The table lists 6 films that contain gallium together with their band gap, electron affinity and ionisation energy, as calculated with AM05 in SIESTA 5.4.2. All geometries come from an earlier relaxation with r2SCAN.

```
crystal	crystal structure	film	band gap (eV)	electron affinity (eV)	ionisation energy (eV)
Al4GaAsP4(11-20)	R3m	5.8 Å	0.36	4.910	5.268
AlGa4P5(11-20)	R3m	5.8 Å	0.45	4.906	5.357
AlGaS3(001)	C2/m	13.5 Å	1.52	4.700	6.224
Al4GaSb5(010)	Imm2	10.9 Å	0.60	3.978	4.577
GaIn2Sb3(100)	Imm2	4.5 Å	1.16	3.520	4.676
Ga2InP3(10-10)	P6_3mc	3.4 Å	2.03	3.169	5.195
```

The band gap ranges from 0.36 eV for Al4GaAsP4(11-20) up to 2.03 eV for Ga2InP3(10-10). Where the band gap is larger, the electron affinity is usually smaller. A case that breaks the pattern is AlGaS3(001) next to Al4GaSb5(010). Its band gap is larger, 1.52 eV compared with 0.60 eV, and still its electron affinity is larger, 4.700 eV compared with 3.978 eV.